Crystals of space group I-42m compared by refractive index at 589 nm, band gap and extinction coefficient at 589 nm

Calculated values of refractive index at 589 nm, band gap and extinction coefficient at 589 nm for 6 crystals of space group I-42m follow. All runs used r2SCAN in VASP 6.6.1.

| crystal | refractive index at 589 nm | band gap (eV) | extinction coefficient at 589 nm |
|---|---|---|---|
| Zr3HfO8 | 2.279 | 4.693 | 0.000 |
| Mg2InAgS4 | 2.441 | 2.217 | 0.002 |
| ZnCu2GeS4 | 2.969 | 0.790 | 0.615 |
| Cu2HgGeTe4 | 3.078 | 0.000 | 1.273 |
| Cu2HgSnSe4 | 2.814 | 0.000 | 1.135 |
| Cu2ZnSnSe4 | 2.808 | 0.000 | 0.681 |

Crystals with a larger band gap mostly have a lower extinction coefficient at 589 nm.